## Computed density, mean nearest-neighbour distance and formation energy of crystals of three elements

We run SevenNet 0.13.0 with SevenNet-l3i5 on 11 crystals of three elements and report their calculated density, mean nearest-neighbour distance and formation energy in the table.

```
crystal           density (g/cm³)  mean nearest-neighbour distance (Å)  formation energy (eV/atom)
TiWC (R3m)                   10.7                                2.106                      -0.454
Zn4CdSe5 (I-4m2)              5.1                                2.510                      -0.693
Zn3In2O6 (R3m)                5.9                                2.029                      -1.439
In2AsP (P3m1)                 5.0                                2.609                      -0.227
Mg2ZnO3 (C2/m)                4.6                                2.128                      -2.237
Ag7AuSn (Imm2)               10.6                                2.899                      -0.021
Cu2AuSn3 (C2/m)               9.1                                2.683                      -0.072
Ga4BiP3 (P-4m2)               5.1                                2.449                      -0.260
Mg5ZnAl2 (Amm2)               2.5                                2.967                      -0.004
La2Te2S (P-3m1)               5.2                                3.109                      -1.666
ScGa3O6 (Cm)                  5.0                                1.897                      -2.265
```

In this table, the formation energy and the density show no clear relation. Averaged over the 4 crystals that contain zinc, the density comes to 4.5 g/cm³, against 7.2 g/cm³ for the rest.